### Formation energy and density of states near the Fermi level across a set of crystals that contain selenium

The table gives calculated values of the formation energy and density of states near the Fermi level for 9 crystals that contain selenium. The calculations were done in GPAW with PBEsol. It should be said that the mean atomic mass is taken from the formula and not from the calculations.

```
crystal     structure  mean atomic mass (u)  formation energy (eV/atom)  DOS within 0.2 eV of the Fermi level (states/eV per atom)
V2Se5          I4/mmm                 70.96                      -0.144                                                      0.743
VCuTeSe          Pmm2                 80.26                      -0.134                                                      0.466
CdHg2TeSe2       Imm2                133.19                      -0.198                                                      0.460
Au3AsSe4        I-42m                122.71                       0.094                                                      0.447
NbSe2        I4_1/amd                 83.62                      -0.654                                                      0.411
Zn4Se3S        P4/mmm                 66.31                      -0.440                                                      0.301
Hg2SnTeSe2       Immm                134.24                      -0.220                                                      0.259
MgTiSe3            Cm                 61.82                      -1.052                                                      0.209
CdSnPbSe3        I4mm                112.54                      -0.460                                                      0.070
```

When the crystals are compared, those with a higher formation energy usually also show a higher density of states near the Fermi level, though there may be exceptions. An exception is Au3AsSe4: its formation energy is higher than that of V2Se5 (0.094 eV/atom against -0.144 eV/atom), yet its density of states near the Fermi level is lower (0.447 states/eV per atom against 0.743 states/eV per atom). The density of states near the Fermi level ranges from 0.070 states/eV per atom for CdSnPbSe3 up to 0.743 states/eV per atom for V2Se5.